For 14 crystals of space group Amm2, the density, transverse speed of sound, longitudinal speed of sound and shear modulus were calculated with PET-OMat-S. The program used was UPET 0.3.1. The table below shows the results.

| crystal | density (g/cm³) | transverse speed of sound (km/s) | longitudinal speed of sound (km/s) | shear modulus (GPa) |
|---|---|---|---|---|
| Si7Ge | 2.691 | 4.66 | 7.753 | 58.5 |
| Ti2VSi3 | 4.543 | 3.99 | 7.282 | 72.2 |
| HfTi3N2 | 7.318 | 3.86 | 6.786 | 108.9 |
| TaReMoP3 | 10.364 | 3.40 | 5.968 | 119.7 |
| Ni3Ru7 | 11.305 | 3.36 | 6.182 | 127.6 |
| Co5RuW2 | 13.143 | 3.22 | 5.777 | 136.0 |
| TaNb4C5 | 8.677 | 3.13 | 6.615 | 85.0 |
| PtIrRuMo3 | 14.271 | 2.77 | 5.321 | 109.7 |
| Y3Sc3FeP2 | 4.543 | 2.74 | 4.991 | 34.2 |
| Ta6ZnBeGa2 | 13.372 | 2.62 | 4.695 | 92.1 |
| MnFe2Ni2Pd3 | 9.350 | 2.56 | 5.050 | 61.3 |
| Li4P3C2N | 1.269 | 2.27 | 5.022 | 6.5 |
| CoPd5Si2Ge | 9.303 | 2.23 | 4.874 | 45.7 |
| Cd3CoSe2S2 | 4.983 | 1.88 | 3.866 | 17.6 |

The table shows a tendency for the longitudinal speed of sound to increase with the transverse speed of sound. Some crystals do not fit this tendency. Compare TaReMoP3 and TaNb4C5. TaReMoP3 has the higher transverse speed of sound, 3.40 km/s against 3.13 km/s. Its longitudinal speed of sound, however, is lower: 5.968 km/s against 6.615 km/s. Y3Sc3FeP2 and MnFe2Ni2Pd3 break the tendency too. The transverse speed of sound of Y3Sc3FeP2 is higher, at 2.74 km/s compared with 2.56 km/s for MnFe2Ni2Pd3, but its longitudinal speed of sound is lower, at 4.991 km/s compared with 5.050 km/s. Si7Ge has the highest longitudinal speed of sound, 7.753 km/s. Cd3CoSe2S2 has the lowest, 3.866 km/s. The 3 crystals that contain silicon have a mean longitudinal speed of sound of 6.636 km/s. The mean for the other crystals is 5.479 km/s.